# Crystals of four elements: density, formation energy, mean nearest-neighbour distance and band gap

The table lists density, formation energy, mean nearest-neighbour distance and band gap for 10 crystals of four elements. All values were calculated at the r2SCAN level with VASP 6.6.1.

| crystal | density (g/cm³) | formation energy (eV/atom) | mean nearest-neighbour distance (Å) | band gap (eV) |
|---|---|---|---|---|
| CuPtTeS (I-4m2) | 9.5 | -0.045 | 2.499 | 0.000 |
| Zr2NbSiC4 (P3m1) | 5.1 | -0.178 | 2.039 | 0.000 |
| Zn4SiSn3As8 (C2) | 5.3 | -0.233 | 2.439 | 0.000 |
| ZnCdSn2Sb4 (I-4) | 5.6 | -0.092 | 2.723 | 0.000 |
| CoNiSeS (P3m1) | 6.9 | -0.263 | 2.368 | 0.000 |
| Ga3In4BSb8 (P3m1) | 5.6 | -0.060 | 2.598 | 0.000 |
| InAu2SnSb (P3m1) | 10.2 | -0.074 | 2.812 | 0.000 |
| AlIn6As5N2 (Cm) | 5.7 | -0.241 | 2.353 | 0.000 |
| In4B2Sb3As3 (C2) | 5.9 | -0.017 | 2.354 | 0.284 |
| AlIn2Sb2As (Imm2) | 5.2 | -0.297 | 2.623 | 0.418 |

Among the crystals listed, mean nearest-neighbour distance is largest for InAu2SnSb and smallest for Zr2NbSiC4, with 2.812 Å and 2.039 Å respectively. Across the listed crystals, density and mean nearest-neighbour distance vary without a clear connection. Similar density does not imply similar mean nearest-neighbour distance: Zr2NbSiC4 has 5.1 g/cm³ and 2.039 Å, AlIn2Sb2As has 5.2 g/cm³ and 2.623 Å.